Below are the formation energy and volume per atom of 14 crystals that contain antimony, as calculated using LDA in CP2K.

| crystal | structure | formation energy (eV/atom) | volume per atom (Å³) |
|---|---|---|---|
| GeSb2Se4 | I-4m2 | -0.12 | 25.032 |
| BiSbS2 | P3m1 | -0.28 | 24.840 |
| GaB3Sb2N2 | P3m1 | 0.23 | 12.297 |
| AlIn4Sb4As | P4mm | 0.08 | 26.291 |
| AlGa2In3Sb6 | P31m | -0.11 | 30.828 |
| Al2SbAs | R3m | -0.31 | 25.290 |
| Al3BSb2N2 | Pm | -0.47 | 15.954 |
| InSb3Te5Se | Cm | -0.11 | 30.121 |
| Zr5Sb3As | P6_3/mcm | -0.94 | 20.238 |
| Al4GeSb2Te | I-42m | -0.20 | 27.125 |
| Zn3Al3Sb2AsSe3 | Cm | -0.47 | 24.056 |
| Ga2SbAs | Pmn2_1 | -0.22 | 24.937 |
| Al4Sb3P | Pmm2 | -0.27 | 26.029 |
| BSbN2 | P-62m | 0.24 | 11.805 |

The formation energy and the volume per atom do not appear to be related in any consistent way here. The 3 crystals that contain boron have a mean formation energy of 0.00 eV/atom, against -0.27 eV/atom for the remainder. BSbN2 shows the highest formation energy in the table, at 0.24 eV/atom, whilst Zr5Sb3As shows the lowest, at -0.94 eV/atom.